Calculated mean nearest-neighbour distance, effective hole mass, minimum direct gap and effective electron mass for crystals of space group Imm2 that contain arsenic

Using VASP 6.6.1 with PBE, the mean nearest-neighbour distance, effective hole mass, minimum direct gap and effective electron mass of 9 crystals of space group Imm2 that contain arsenic were calculated, and they are listed in the following table.

```
crystal       mean nearest-neighbour distance (Å)  hole mass (mₑ)  minimum direct gap (eV)  electron mass (mₑ)
Al2InSbAs2                                   2.57             0.1                      0.3               0.042
Al3In2Sb4As                                  2.69             0.1                      0.3               0.034
Al2Ga3As3P2                                  2.42             0.2                      1.2               0.089
Al6GaAs6N                                    2.38             0.2                      1.0               0.114
Al4GaIn2As7                                  2.51             0.3                      0.6               0.054
Al2Ga3Sb2As3                                 2.53             0.3                      0.3               0.032
Al4GaAs5                                     2.48             0.2                      1.4               0.089
Ga7AsP6                                      2.39             0.2                      1.3               0.088
Ga2InAsP2                                    2.45             0.1                      0.5               0.045
```

Crystals with a larger mean nearest-neighbour distance mostly have a smaller effective electron mass. The tendency does not hold for Al4GaAs5 and Ga7AsP6. Although the mean nearest-neighbour distance of Al4GaAs5 is larger (2.48 Å against 2.39 Å), its effective electron mass is larger (0.089 mₑ against 0.088 mₑ). The mean nearest-neighbour distance of Al3In2Sb4As, 2.69 Å, is the largest value in the table, and that of Al6GaAs6N, 2.38 Å, is the smallest.